Electron affinity, mean nearest-neighbour distance, band gap and surface energy of films with (100) faces

What follows is a table of 8 films with (100) faces with their electron affinity, mean nearest-neighbour distance, band gap and surface energy. None of the values is measured. All were calculated at the HSE06 level using VASP 6.6.1.

| crystal | crystal structure | film | electron affinity (eV) | mean nearest-neighbour distance (Å) | band gap (eV) | surface energy (J/m²) |
|---|---|---|---|---|---|---|
| CdAg2SiTe4(100) | I-42m | 9.4 Å | 4.56 | 2.59 | 1.08 | 0.5 |
| K2S3(100) | Cmc2_1 | 14.3 Å | 2.78 | 2.50 | 2.51 | 0.2 |
| Ga2In3P5(100) | I-4m2 | 6.0 Å | 4.52 | 2.45 | 1.06 | 0.8 |
| SrZnAsF(100) | P4/nmm | 6.1 Å | 2.64 | 2.42 | 1.24 | 0.8 |
| Al2AsP(100) | Pmn2_1 | 5.9 Å | 4.23 | 2.35 | 1.89 | 0.9 |
| TaNO(100) | P2_1/c | 14.7 Å | 4.87 | 1.99 | 2.73 | 1.4 |
| InAlN2(100) | Pna2_1 | 8.6 Å | 3.76 | 1.89 | 2.15 | 1.8 |
| Ta2ZnO6(100) | P4_2/mnm | 4.7 Å | 3.65 | 1.87 | 5.09 | 0.9 |

There is an inverse tendency here: a larger mean nearest-neighbour distance usually comes with a smaller band gap. K2S3(100) does not fit this tendency: its mean nearest-neighbour distance is larger than that of SrZnAsF(100) (2.50 Å against 2.42 Å), yet its band gap is larger (2.51 eV against 1.24 eV).